Computed density, volume per atom and density of states near the Fermi level of crystals that contain zirconium

This table collects calculated density, volume per atom and density of states near the Fermi level for 8 crystals that contain zirconium. The method throughout is r2SCAN, and the program is VASP 6.6.1. The mean atomic mass listed here follows from the formula alone and is not an output of the calculations.

```
crystal           density (g/cm³)  volume per atom (Å³)  DOS within 0.2 eV of the Fermi level (states/eV per atom)  mean atomic mass (u)
ZrCuHg2 (F-43m)             12.32                18.735                                                        0.4                 139.0
Zr3Bi (P6_3/mmc)             8.72                22.985                                                        1.2                 120.7
ZrTi2WC4 (R-3m)              7.99                10.878                                                        0.2                  52.4
Zr3HfSi2Ge2 (Pm)             7.53                18.026                                                        0.2                  81.7
Zr4CuAg (C2/m)               7.30                20.342                                                        0.6                  89.4
ZrVC2 (P4/mmm)               6.20                11.119                                                        0.5                  41.5
ZrNbSiC (R3m)                6.16                15.107                                                        0.7                  56.1
ZrNbGe2O6 (Amm2)             5.13                13.774                                                        0.3                  42.5
```

The volume per atom and the mean atomic mass tend to go together here. Where the volume per atom is larger, the mean atomic mass is mostly higher as well. Zr3Bi and ZrCuHg2 show an exception. The volume per atom is larger for Zr3Bi (22.985 Å³, against 18.735 Å³ for ZrCuHg2), yet the mean atomic mass of Zr3Bi is lower: 120.7 u against 139.0 u. A mean volume per atom of 12.368 Å³ is found for the 3 crystals that contain carbon, against 18.772 Å³ for all other crystals in the table.